## Fermi velocity and formation energy computed for a set of crystals that contain arsenic

This table gives computed Fermi velocity and formation energy for 6 crystals that contain arsenic. The calculations used rev-vdW-DF2 as implemented in VASP. The mean atomic mass column requires no calculation. The formula alone determines it.

```
crystal   structure  mean Fermi velocity (×10⁵ m/s)  formation energy (eV/atom)  mean atomic mass (u)
GePbSbAs        R3m                           9.644                       0.108                   119
B2AsN         P-3m1                           8.883                       1.251                    28
InBSbAs         R3m                           8.139                       0.148                    81
HgSbAs          R3m                           6.345                       0.060                   132
MgIrAs2         R3m                           4.788                       0.039                    92
MgReAs2         R3m                           2.600                       0.357                    90
```

Crystals with a higher formation energy tend to have a lower mean atomic mass. The trend is not strict. GePbSbAs and MgIrAs2 run against this trend. GePbSbAs has the higher formation energy (0.108 eV/atom against 0.039 eV/atom). Yet its mean atomic mass is higher (119 u against 92 u). We separate the 3 crystals that contain antimony from the rest. Their mean formation energy is 0.105 eV/atom, against 0.549 eV/atom for the others.